### Calculated formation energy, volume per atom and density for crystals that contain tin

Below you'll find formation energy, volume per atom and density for 7 crystals that contain tin. These are calculated values (rev-vdW-DF2, run in VASP). The mean atomic mass doesn't come out of the calculations at all. It is fixed by the formula.

```
crystal	structure	formation energy (eV/atom)	volume per atom (Å³)	mean atomic mass (u)	density (g/cm³)
MgSnS2	P4mm	-0.804	24.411	52	3.5
ZnSnS2	Imma	-0.393	24.160	62	4.3
TiMoSnSe6	P3m1	-0.575	22.581	82	6.0
Sn4Se7S	P3m1	-0.357	25.846	88	5.7
PtSnSe2S2	P2_1/m	-0.425	22.483	89	6.6
HgSnPN	P-6m2	1.229	21.179	91	7.1
Sn2TeSe	C2/m	-0.366	29.334	111	6.3
```

HgSnPN has the highest density in the table (7.1 g/cm³), and MgSnS2 has the lowest density (3.5 g/cm³). There is a general tendency for the density to be higher where the mean atomic mass is higher, with some exceptions. Sn4Se7S and TiMoSnSe6 go against it. The mean atomic mass of Sn4Se7S is higher than that of TiMoSnSe6 (88 u and 82 u), but the density of Sn4Se7S is lower: 5.7 g/cm³ compared with 6.0 g/cm³. Sn4Se7S has the heavier atoms but is still the less dense of the two, because they take up more room: 25.846 Å³ per atom against 22.581 Å³ for TiMoSnSe6. Density is mean atomic mass over volume per atom, so that accounts for it fully. For the 4 crystals that contain sulfur, the mean density is 5.0 g/cm³. For all the others it is 6.5 g/cm³.